**Computed outward shift of the neighbours and density of states near the Fermi level for oxygen vacancies**

Below are the outward shift of the neighbours and density of states near the Fermi level of 14 oxygen vacancies. All values were calculated with r2SCAN in the unnamed code.

| crystal | crystal structure | defect | mean outward shift of neighbours (Å) | DOS within 0.4 eV of the Fermi level (states/eV per atom) |
|---|---|---|---|---|
| Ca3InO | Pm-3m | O vacancy, cell of 34 atoms | 0.13 | 0.562 |
| Sc3InO | Pm-3m | O vacancy, cell of 34 atoms | 0.01 | 0.757 |
| Ba2Hg3Pd7O14 | C2/m | O vacancy (site 5 of 5), cell of 25 atoms | -0.25 | 0.223 |
| Ag2P2O7 | C2/m | O vacancy (site 2 of 3), cell of 32 atoms | 0.38 | 0.290 |
| Ba3FeBi2O9 | P-3m1 | O vacancy (next to 1 Fe), cell of 29 atoms | -0.01 | 0.064 |
| NaTiO2 | R3m | O vacancy (3-fold site), cell of 27 atoms | -0.05 | 0.455 |
| Ba2NaTa3O9 | P-3m1 | O vacancy (5-fold site), cell of 29 atoms | 0.02 | 0.255 |
| CdO | rock salt | O vacancy, cell of 31 atoms | -0.02 | 0.021 |
| Re3MoO12 | P4/mmm | O vacancy (site 4 of 4), cell of 31 atoms | 0.09 | 0.253 |
| IrWO5 | Amm2 | O vacancy (next to 2 W), cell of 27 atoms | 0.15 | 0.314 |
| Ba2IrO4 | I4/mmm | O vacancy (next to 2 Ir), cell of 34 atoms | -0.16 | 0.486 |
| RuO2 | rutile | O vacancy, cell of 23 atoms | 0.03 | 0.613 |
| Ti2NbWO8 | Pm | O vacancy (site 3 of 8), cell of 23 atoms | -0.12 | 0.361 |
| Ag2O | CdI2 type | O vacancy, cell of 26 atoms | -0.14 | 0.377 |

In this set, the density of states near the Fermi level did not follow the outward shift of the neighbours in any recognisable pattern. For the crystals that contain barium, 4 in all, the mean outward shift of the neighbours came to -0.10 Å. The others averaged 0.05 Å.